## A comparison of maximum lasting d-shell moment and maximum instantaneous d-shell moment in crystals of space group P4/mmm

Using w2dynamics 1.1.5 on the bands of Quantum ESPRESSO 7.5 with PBEsol+DMFT, the maximum lasting d-shell moment and maximum instantaneous d-shell moment were calculated for 15 crystals of space group P4/mmm, and the results are collected in the table below. A separate method, r2SCAN, was used to relax the crystal structures before these calculations were made. DMFT describes the paramagnet at 600 K. The column with the mean atomic mass follows from the formula alone and is not a calculated result.

| crystal | max. lasting moment of a d shell (μB) | max. instantaneous moment of a d shell (μB) | mean atomic mass (u) |
|---|---|---|---|
| Pt2WMo | 0.13 | 1.8 | 167.5 |
| Ta3WMo2 | 0.05 | 1.7 | 153.1 |
| TaRh | 0.00 | 1.3 | 141.9 |
| Ti2TaBi | 0.14 | 1.7 | 121.4 |
| Rh2WMo | 0.05 | 1.8 | 121.4 |
| In4CoPd | 0.40 | 1.4 | 104.1 |
| AlGaRu2 | 0.15 | 1.4 | 74.7 |
| HfNbV2N4 | 2.28 | 2.6 | 53.7 |
| YAl2Ni | 0.11 | 1.0 | 50.4 |
| NiPdSi4 | 0.05 | 1.0 | 46.2 |
| SrCrO2 | 3.82 | 3.9 | 42.9 |
| SrCo3O4 | 2.87 | 2.9 | 41.1 |
| SrYFe2O5 | 4.11 | 4.2 | 40.9 |
| Al4CoNi | 0.16 | 1.3 | 37.6 |
| CaCrO2 | 3.76 | 3.8 | 31.0 |

The largest maximum lasting d-shell moment is found for SrYFe2O5 and the smallest for TaRh, with values of 4.11 μB and 0.00 μB. There is a general tendency for the maximum lasting d-shell moment and the maximum instantaneous d-shell moment to rise together, so a larger maximum lasting d-shell moment usually comes with a larger maximum instantaneous d-shell moment. Al4CoNi and Rh2WMo go against this tendency. Al4CoNi has the larger maximum lasting d-shell moment of the two (0.16 μB against 0.05 μB), but its maximum instantaneous d-shell moment (1.3 μB) is smaller than that of Rh2WMo (1.8 μB). The 4 crystals that contain oxygen have a mean maximum lasting d-shell moment of 3.64 μB, while the others have a mean maximum lasting d-shell moment of 0.32 μB.